**Elastic constant C12, minimum direct gap and Poisson's ratio for a set of crystals of space group P3m1**

Listed below are 15 crystals of space group P3m1, each with its elastic constant C12, minimum direct gap and Poisson's ratio, all calculated with PBEsol as implemented in VASP.

| crystal | C12 (GPa) | minimum direct gap (eV) | Poisson's ratio |
|---|---|---|---|
| Zn3CdTeS3 | 47 | 0.15 | 0.3247 |
| AlIn2SbP2 | 41 | 0.16 | 0.3029 |
| MgGeSnS3 | 40 | 0.29 | 0.2663 |
| AlIn5As3P3 | 43 | 0.30 | 0.2885 |
| AlBAsN | 78 | 0.36 | 0.2268 |
| Al6SbAs3P2 | 50 | 0.42 | 0.2784 |
| Zn3HgSe2S2 | 51 | 0.67 | 0.3296 |
| Al2GaIn3P6 | 48 | 0.80 | 0.2812 |
| Be3Cd3Se5S | 41 | 1.05 | 0.3311 |
| Be3HgSe2S2 | 46 | 1.36 | 0.2731 |
| Sc2InN3 | 115 | 1.68 | 0.3562 |
| ScAlP2 | 55 | 1.72 | 0.4052 |
| Mg3Se2S | 40 | 2.56 | 0.3582 |
| Mg4Se3S | 43 | 2.65 | 0.3622 |
| MgBeO2 | 116 | 4.49 | 0.3414 |

The Poisson's ratio and the minimum direct gap rise together in most cases, though not in every pair of crystals. Zn3CdTeS3 departs from this trend. Its Poisson's ratio is higher than that of Be3HgSe2S2 (0.3247 against 0.2731), yet its minimum direct gap is smaller (0.15 eV against 1.36 eV).